# Table of density and lattice parameter a for crystals of space group Pmmm that contain rhodium

This table collects the density and lattice parameter a of 10 crystals of space group Pmmm that contain rhodium. The values come from MACE-MPA-0 calculations carried out in MACE 0.3.16.

```json
[
  {"crystal": "Al7Rh", "density (g/cm³)": 3.91, "a (Å)": 2.914},
  {"crystal": "AlCuRh", "density (g/cm³)": 6.62, "a (Å)": 2.762},
  {"crystal": "Al6CoRh3Ru2", "density (g/cm³)": 7.64, "a (Å)": 2.999},
  {"crystal": "AlCo2Rh", "density (g/cm³)": 8.33, "a (Å)": 2.677},
  {"crystal": "AlFePdRh", "density (g/cm³)": 8.67, "a (Å)": 3.015},
  {"crystal": "Nb2GaRh", "density (g/cm³)": 9.20, "a (Å)": 2.851},
  {"crystal": "InFe3Rh4", "density (g/cm³)": 9.85, "a (Å)": 3.104},
  {"crystal": "Lu2CoRhC2", "density (g/cm³)": 9.95, "a (Å)": 3.569},
  {"crystal": "NbCoAgRh", "density (g/cm³)": 10.18, "a (Å)": 3.567},
  {"crystal": "AlFePtRh", "density (g/cm³)": 11.26, "a (Å)": 3.418}
]
```

Where the density is higher, the lattice parameter a is mostly larger too. AlCo2Rh and Al7Rh depart from this. AlCo2Rh has the higher density (8.33 g/cm³ against 3.91 g/cm³), yet its lattice parameter a is smaller (2.677 Å against 2.914 Å). Nb2GaRh and Al6CoRh3Ru2 form a further exception. Although Nb2GaRh has a higher density (9.20 g/cm³, compared with 7.64 g/cm³ for Al6CoRh3Ru2), its lattice parameter a is smaller: 2.851 Å, compared with 2.999 Å. The 6 crystals that contain aluminium have a mean lattice parameter a of 2.964 Å, against 3.273 Å for the others.